# Calculated elastic constant C11 and longitudinal speed of sound for crystals that contain silver

The table lists elastic constant C11 and longitudinal speed of sound for 21 crystals that contain silver, calculated with PET-OMat-S in UPET 0.3.1. Caveat: the calculations say nothing on whether all these crystals can be made, and some are paper crystals only.

```
crystal      structure  C11 (GPa)  longitudinal speed of sound (km/s)
Ag3BiS3            R3c      42.10                                2.26
AgAuI2             R3m      43.19                                2.44
Th2Ag           I4/mcm      93.08                                2.91
LaAg2           P6/mmm      91.86                                2.94
Ag2HgSiTe4       I-42m      49.78                                3.04
Ag2Cl        CdI2 type      56.96                                3.06
CaAg         CsCl type      49.64                                3.39
Ag3Pt       Cu3Au type     148.00                                3.66
BeAg2SnSe4         I-4      68.04                                3.67
AgSe3            Im-3m     114.80                                3.74
SrAg2S2          P-3m1      92.06                                3.98
Ag2PSe            R-3m     118.09                                4.02
Ca3Ag3Sb2P         P-6      87.34                                4.06
AlCoAg2           R-3m     162.61                                4.38
CuAg2Ru           P3m1     240.05                                4.42
AgGaS2           P-4m2      96.91                                4.48
CoCu2Ag          P-6m2     204.69                                4.53
TiGa2Ag         P4/mmm     154.62                                4.74
Co2Cu2Ag           R3m     245.25                                4.78
AgMo3            Pm-3n     340.33                                5.08
Nb2AgRu3          R-3m     336.23                                5.58
```

Of all entries, AgMo3 has the highest elastic constant C11 at 340.33 GPa, while Ag3BiS3 has the lowest at 42.10 GPa. In most cases a higher elastic constant C11 comes with a higher longitudinal speed of sound. The comparison between Ag3Pt and Ca3Ag3Sb2P breaks the pattern. The elastic constant C11 is 148.00 GPa for Ag3Pt and 87.34 GPa for Ca3Ag3Sb2P, but the longitudinal speed of sound of Ag3Pt, 3.66 km/s, is lower than the 4.06 km/s found for Ca3Ag3Sb2P.